## Crystals that contain silicon: band gap and density

The band gap and density of 8 crystals that contain silicon were computed at the r2SCAN level with GPAW 26.7.0. The table below collects the results.

```
crystal,structure,band gap (eV),density (g/cm³)
SnSiO4,I-4,4.1,3.3
NbSiAs,P4/nmm,0.0,6.7
PtMoSi,half-Heusler,0.0,10.3
Pd4Si3Ge2,Amm2,0.0,7.6
SiGe,P6_3mc,0.6,3.9
MgCo6Si6,P6/mmm,0.0,6.0
Si2Ge3Sn,Cm,0.4,4.6
HfSiGeO6,P2,5.1,3.8
```

As a tendency, the band gap was smaller for crystals with a higher density. One exception was HfSiGeO6: its density was higher than that of SnSiO4 (3.8 g/cm³ against 3.3 g/cm³), yet its band gap was larger (5.1 eV against 4.1 eV).